The following 9 crystals that contain mercury were calculated with Stillinger-Weber. The program was LAMMPS. The table shows their mean nearest-neighbour distance and density. One column differs in kind. The mean atomic mass follows from the formula and is not a calculated result.

```
crystal                mean nearest-neighbour distance (Å)  mean atomic mass (u)  density (g/cm³)
Hg3Te2Se (I-4m2)                                    2.7232                 156.0            8.152
ZnHg2Se3 (P3m1)                                     2.5362                 117.2            7.441
HgCdSe2 (P3m1)                                      2.6234                 117.7            7.004
ZnCdHg2S4 (Amm2)                                    2.4414                  88.4            6.205
HgS (zinc blende)                                   2.5366                 116.3            7.687
Hg6Te5Se (Cm)                                       2.7304                 160.0            8.124
Hg6TeS5 (C2)                                        2.5586                 124.3            7.824
Zn2HgSe3 (I2_12_12_1)                               2.5717                  94.7            6.798
ZnHg4Te5 (P1)                                       2.7361                 150.6            7.681
```

A trend is visible. Crystals with a higher mean atomic mass mostly show a higher density. Compare HgCdSe2 and HgS. The mean atomic mass of HgCdSe2 is higher, at 117.7 u against 116.3 u. Yet its density is lower: 7.004 g/cm³ against 7.687 g/cm³.

Why is HgCdSe2 less dense than HgS, when its atoms are heavier? The answer lies in the volume per atom, 27.914 Å³ for HgCdSe2 and 25.128 Å³ for HgS. Density is mean atomic mass divided by this volume. The 4 crystals that contain tellurium have a mean density of 7.945 g/cm³. For the others, the mean is 7.027 g/cm³.